For 9 sheets that contain nickel, density of states near the Fermi level, mean nearest-neighbour distance and work function were computed using PBEsol in VASP 6.6.1, and the results are collected below.

```
crystal   DOS within 0.2 eV of the Fermi level (states/eV per atom)  mean nearest-neighbour distance (Å)  work function (eV)
NiBi2Te4                                                       0.70                                 2.86                4.36
NiTe2                                                          0.54                                 2.54                4.52
NbNiSe4                                                        0.39                                 2.49                5.12
NiSBr                                                          0.64                                 2.27                5.36
Ta2NiS4                                                        0.53                                 2.41                5.62
NiClO                                                          0.70                                 2.02                5.98
CrNiBr6                                                        0.77                                 2.43                5.99
NiO8F2                                                         0.53                                 1.58                7.09
CoNiO4                                                         0.44                                 1.85                7.69
```

Of all entries, CoNiO4 has the largest work function (7.69 eV) and NiBi2Te4 the smallest (4.36 eV). In general, the work function falls as the mean nearest-neighbour distance rises, with a few departures. CrNiBr6 and NiSBr go against this: CrNiBr6 has the larger mean nearest-neighbour distance (2.43 Å against 2.27 Å), yet its work function is larger, 5.99 eV against 5.36 eV. The 3 crystals that contain oxygen have a mean work function of 6.92 eV. The others average 5.16 eV.